## Table of mean nearest-neighbour distance and surface energy for films with (11-20) faces

This table covers 14 films with (11-20) faces. For each it gives mean nearest-neighbour distance and surface energy, as calculated with MACE-MPA-0 using MACE 0.3.16.

| crystal | crystal structure | film | mean nearest-neighbour distance (Å) | surface energy (J/m²) |
|---|---|---|---|---|
| CsRbI2(11-20) | R-3m | 13.5 Å | 3.7205 | 0.187 |
| AlGaAsN(11-20) | P3m1 | 7.1 Å | 2.0161 | 0.241 |
| Ga2In3As2P3(11-20) | R3m | 4.1 Å | 2.4595 | 0.467 |
| Al2SbP(11-20) | R3m | 10.3 Å | 2.4216 | 0.514 |
| BaMnO3(11-20) | P6_3/mmc | 8.6 Å | 2.0780 | 0.861 |
| In2Ni2Au(11-20) | P3m1 | 6.4 Å | 2.5918 | 0.924 |
| NiPdSi4(11-20) | R-3m | 5.9 Å | 2.3566 | 1.091 |
| Si2GeC(11-20) | R3m | 5.3 Å | 1.9934 | 1.100 |
| ThLuAl6(11-20) | P-6m2 | 9.4 Å | 2.8315 | 1.128 |
| ScAlO3(11-20) | R3c | 10.2 Å | 1.9009 | 1.418 |
| FePd(11-20) | R-3m | 5.4 Å | 2.5385 | 1.647 |
| CuPt(11-20) | R-3m | 8.1 Å | 2.6047 | 1.871 |
| Nb2WCN2(11-20) | P3m1 | 8.8 Å | 2.1162 | 2.271 |
| HfNbCN(11-20) | R3m | 9.4 Å | 2.1524 | 2.510 |

At 3.7205 Å, the mean nearest-neighbour distance of CsRbI2(11-20) is the largest here. The mean nearest-neighbour distance of ScAlO3(11-20), 1.9009 Å, is the smallest. In this table, the surface energy does not clearly track the mean nearest-neighbour distance.